Point defects in crystals that contain zinc: maximum atomic spin moment and gap between filled and empty levels

Below are the maximum atomic spin moment and gap between filled and empty levels of 10 point defects in crystals that contain zinc, all computed with mBJ using VASP 6.6.1. Structures come from an earlier relaxation with r2SCAN.

| crystal | crystal structure | defect | max. spin moment of an atom (μB) | gap between filled and empty levels (eV) |
|---|---|---|---|---|
| ZnO | rock salt | 25% N | 0.5 | 0.000 |
| Mg2Zn3O5 | Imm2 | 20% N | 0.7 | 0.000 |
| ZnS | R3m | 5% Sb | 0.3 | 0.000 |
| ZnSiO3 | R-3 | Au-doped, cell of 40 atoms | 0.6 | 0.000 |
| Zn3MoN4 | Pmn2_1 | O-doped, cell of 32 atoms | 0.7 | 0.388 |
| Sr2ZnN2 | I4/mmm | Bi-doped, cell of 25 atoms | 0.3 | 0.702 |
| K4ZnP2 | R-3m | Zn vacancy, cell of 27 atoms | 0.0 | 1.515 |
| Zn3Al2S6 | R3 | As-doped, cell of 33 atoms | 0.4 | 1.669 |
| Ba2ZnGe2O7 | P-42_1m | Sb-doped, cell of 24 atoms | 0.2 | 2.047 |
| Mg3ZnO4 | C2/m | Cu-doped, cell of 32 atoms | 0.8 | 2.207 |

No clear trend connects gap between filled and empty levels with maximum atomic spin moment in this table. Cu-doped Mg3ZnO4 has the largest maximum atomic spin moment in the table, 0.8 μB, and the Zn vacancy in K4ZnP2 the smallest maximum atomic spin moment, 0.0 μB.